**Density and volume per atom across a set of crystals that contain tellurium**

For this report, 10 crystals that contain tellurium were studied. Their density and volume per atom, as calculated with rev-vdW-DF2 in VASP 6.6.1, are shown in the table. Unlike the other columns, the mean atomic mass was not calculated in the runs but simply worked out from the formula.

```
crystal,structure,mean atomic mass (u),density (g/cm³),volume per atom (Å³)
Si2Te3S,P1,78.50,4.060,32.112
Te2S,Fmm2,95.75,5.215,30.492
Sc2Te2Se,R-3m,84.82,5.231,26.926
GeAs2Te2S2,R3m,77.40,5.409,23.762
Sc2SnTe4,I-4m2,102.72,5.537,30.805
Cd4TeSe2S,P4mm,95.91,6.630,24.022
Mo2TeSe2S,P3m1,84.92,6.766,20.839
GaGeBiTe4,R3m,123.10,6.899,29.630
W2Te3S,P-3m1,130.42,9.253,23.406
Pt8Te3Se5,Cm,146.14,11.499,21.105
```

Looking at the volume per atom, the two ends of the range are Si2Te3S with 32.112 Å³ and Mo2TeSe2S with 20.839 Å³. When the crystals are compared, those with a larger volume per atom usually show a lower density, though there may be exceptions.

GaGeBiTe4 and GeAs2Te2S2 go against this tendency. GaGeBiTe4 has the larger volume per atom of the two (29.630 Å³ against 23.762 Å³), but its density (6.899 g/cm³) is higher than that of GeAs2Te2S2 (5.409 g/cm³). The larger volume per atom of GaGeBiTe4 would on its own lower the density, but its atoms are heavier on average, at 123.10 u against 77.40 u for GeAs2Te2S2. As density is the mean atomic mass divided by the volume per atom, this is why GaGeBiTe4 ends up the denser of the two. Mo2TeSe2S and Pt8Te3Se5 have nearly the same volume per atom (20.839 Å³ and 21.105 Å³), but their density is clearly different, 6.766 g/cm³ for Mo2TeSe2S and 11.499 g/cm³ for Pt8Te3Se5.